### Films that contain scandium: minimum direct gap, surface energy, ionisation energy and electron affinity

We calculated the minimum direct gap, surface energy, ionisation energy and electron affinity of 8 films that contain scandium with LDA. The calculations used GPAW 26.7.0. The table gives the results.

```
crystal         crystal structure    film  minimum direct gap (eV)  surface energy (J/m²)  ionisation energy (eV)  electron affinity (eV)
YScAlN3(11-20)               P3m1   6.3 Å                      1.4                    2.2                     3.6                   2.328
ScAlN2(11-20)               P-6m2   7.0 Å                      1.1                    1.7                     3.7                   2.559
RbScO2(11-20)                R-3m   4.8 Å                      2.1                    1.2                     3.7                   1.627
KScO2(11-20)                 R-3m   7.9 Å                      2.7                    1.3                     4.1                   1.402
Sc2InN3(110)               I4/mmm   4.5 Å                      1.1                    1.2                     4.3                   3.178
ScInCu2O4(010)               C2/m   6.4 Å                      1.0                    1.1                     4.9                   3.939
Sc2SeS2(100)                I-4m2   7.6 Å                      0.5                    0.6                     5.8                   5.385
Sc2Si2O7(110)                C2/m  10.1 Å                      4.4                    1.2                     7.5                   3.255
```

The ionisation energy largely runs against the surface energy. Crystals with a higher surface energy mostly show a lower ionisation energy. An exception is Sc2Si2O7(110). Its surface energy of 1.2 J/m² is higher than the 1.1 J/m² of ScInCu2O4(010). Its ionisation energy of 7.5 eV is higher than the 4.9 eV of ScInCu2O4(010).